For 10 crystals with the Heusler structure, the formation energy and lattice parameter a were calculated with SevenNet-l3i5 in SevenNet. The results are listed in the table below.

| crystal | formation energy (eV/atom) | a (Å) |
|---|---|---|
| Li2MgSn | -0.32 | 6.6734 |
| VNi2Sn | -0.14 | 6.0452 |
| MgScZn2 | -0.32 | 6.5950 |
| InCuPd2 | -0.40 | 6.3169 |
| LiY2Ru | -0.28 | 6.9687 |
| FeCo2Si | -0.40 | 5.6289 |
| MnGaFe2 | -0.10 | 4.0441 |
| MnNi2Si | -0.39 | 5.6832 |
| ScPd2Sn | -0.87 | 6.5944 |
| MgRh2Sn | -0.65 | 6.3538 |

Of the crystals listed, LiY2Ru has the largest lattice parameter a, 6.9687 Å, and MnGaFe2 has the smallest, 4.0441 Å. Here the lattice parameter a and the formation energy do not vary together in any recognizable way.